The band gap and electron affinity of films that contain indium

The following table holds the band gap and electron affinity of 16 films that contain indium. Each value was obtained from a PBE calculation in the unnamed code.

| crystal | crystal structure | film | band gap (eV) | electron affinity (eV) |
|---|---|---|---|---|
| InAs(110) | zinc blende | 4.4 Å | 1.5 | 3.60 |
| Al3GaInAs5(11-20) | R3m | 4.1 Å | 1.8 | 3.62 |
| GaInSbAs(11-20) | R3m | 4.4 Å | 1.3 | 3.75 |
| AlGaIn2Sb4(010) | Cm | 4.5 Å | 1.1 | 3.79 |
| GaInAs2(11-20) | R3m | 8.4 Å | 0.9 | 4.01 |
| AlInP2(11-20) | R3m | 8.1 Å | 1.5 | 4.02 |
| InSb(110) | zinc blende | 11.7 Å | 0.5 | 4.02 |
| Al6GaIn2N9(11-20) | – | 10 Å, Ga at the surface | 1.4 | 4.12 |
| GaIn3N4(010) | Cm | 3.5 Å | 1.2 | 4.19 |
| InP(110) | zinc blende | 12.6 Å | 1.0 | 4.20 |
| GaIn2As3(11-20) | – | 11 Å, As at the surface | 0.7 | 4.21 |
| AlInSbAs(11-20) | P3m1 | 6.5 Å | 0.8 | 4.31 |
| In5As4N(11-20) | R3m | 8.5 Å | 0.6 | 4.42 |
| AlInCu2O4(10-10) | P-3m1 | 8.1 Å | 0.4 | 4.51 |
| CuInS2(11-20) | P6_3/mmc | 9.8 Å | 0.9 | 4.59 |
| AlGaIn2P4(010) | Cm | 6.1 Å | 0.7 | 4.73 |

At 4.73 eV, the electron affinity of AlGaIn2P4(010) is the largest in the table. At the other end stands InAs(110), with 3.60 eV. Crystals with a larger band gap tend to have a smaller electron affinity. The tendency does not hold for CuInS2(11-20) and InSb(110). Although the band gap is larger for CuInS2(11-20), at 0.9 eV compared with 0.5 eV, its electron affinity of 4.59 eV is larger than the 4.02 eV of InSb(110).